**Films with (100) faces: density of states near the Fermi level and net spin moment per atom**

In this section we turn to 14 films with (100) faces, whose density of states near the Fermi level and net spin moment per atom were calculated with r2SCAN using the unnamed code and are set out in the table below. Before these calculations were made, the structures had been relaxed with a different method, PBE.

| crystal | crystal structure | film | DOS within 0.2 eV of the Fermi level (states/eV per atom) | net moment per atom (μB) |
|---|---|---|---|---|
| LiLaVO4(100) | P4/nmm | 5.7 Å | 0.24 | 0.143 |
| TiNbO4(100) | P-42_1m | 4.8 Å | 0.33 | 0.166 |
| Co3PdIr3Si3Ge2(100) | – | 14 Å, Pd at the surface | 0.34 | 0.277 |
| NbMnSi2Ge2(100) | – | 8 Å, Si at the surface | 0.44 | 0.401 |
| Mn2AlAs(100) | P2_1 | 14.1 Å | 0.51 | 1.355 |
| TiFeB2(100) | Pmn2_1 | 4.5 Å | 0.51 | 0.436 |
| Mn2SiGe(100) | P2_1 | 9.2 Å | 0.53 | 1.236 |
| NbMnGe4(100) | – | 8 Å, Ge at the surface | 0.56 | 0.476 |
| Mn2AlSb(100) | P2_1 | 14.8 Å | 0.56 | 1.487 |
| NbMnGe2Sn2(100) | – | 8 Å, Sn at the surface | 0.64 | 0.458 |
| Fe7Os2C3(100) | – | 8 Å, Os at the surface | 0.69 | 1.555 |
| MnFe6(100) | C2/m | 10.1 Å | 0.87 | 2.850 |
| Ni3Pt(100) | C2/m | 8.5 Å | 0.90 | 0.766 |
| Ni2PtRu(100) | – | 9 Å, Ru at the surface | 1.09 | 1.022 |

Of the crystals listed, MnFe6(100) has the largest net spin moment per atom, 2.850 μB, and LiLaVO4(100) the smallest, at 0.143 μB. A tendency can be seen between the two properties, in that a higher density of states near the Fermi level usually comes with a larger net spin moment per atom. The tendency does not hold everywhere. Compared with Mn2AlAs(100), NbMnGe2Sn2(100) has the higher density of states near the Fermi level (0.64 states/eV per atom against 0.51 states/eV per atom) but a net spin moment per atom that is smaller, 0.458 μB against 1.355 μB. Grouping the crystals shows a mean net spin moment per atom of 1.614 μB for the 3 that contain iron, set against 0.708 μB for all the others.